### The density of states near the Fermi level, defect formation energy and outward shift of the neighbours of point defects in crystals that contain carbon

The table below lists the density of states near the Fermi level, defect formation energy and outward shift of the neighbours of 6 point defects in crystals that contain carbon, all calculated with PBEsol in the unnamed code.

| crystal | crystal structure | defect | DOS within 0.4 eV of the Fermi level (states/eV per atom) | defect formation energy (eV) | mean outward shift of neighbours (Å) |
|---|---|---|---|---|---|
| VSiC2 | P3m1 | C vacancy (site 1 of 6), cell of 47 atoms | 0.39 | 0.95 | -0.2 |
| Ta2Nb4C3 | Cm | Ta vacancy (site 2 of 2), cell of 26 atoms | 0.52 | 5.19 | 0.1 |
| Ta2CN | Cmc2_1 | Ta vacancy, cell of 31 atoms | 0.46 | 4.47 | 0.1 |
| Si3Ge3SnC | Pmm2 | Ge-on-Sn antisite, cell of 32 atoms | 0.18 | -0.34 | -0.1 |
| Hf2Ti2C3N | R-3m | N vacancy, cell of 31 atoms | 0.25 | 2.77 | 0.1 |
| Si2Ge3C | P3m1 | Si-on-Ge antisite (next to 1 C), cell of 54 atoms | 0.13 | -0.45 | 0.0 |

On the whole, crystals with a higher density of states near the Fermi level also have a higher defect formation energy, though the rule is not strict. The trend is not without exceptions. The density of states near the Fermi level of the C vacancy in VSiC2 is higher than that of the N vacancy in Hf2Ti2C3N, 0.39 states/eV per atom compared with 0.25 states/eV per atom, but the defect formation energy of the C vacancy in VSiC2 is lower: 0.95 eV against 2.77 eV. The Ta vacancy in Ta2Nb4C3 has the highest density of states near the Fermi level in the table, 0.52 states/eV per atom, and the Si-on-Ge antisite in Si2Ge3C the lowest density of states near the Fermi level, 0.13 states/eV per atom. Among the 3 crystals that contain silicon, the mean density of states near the Fermi level comes to 0.23 states/eV per atom, whereas the other crystals average 0.41 states/eV per atom.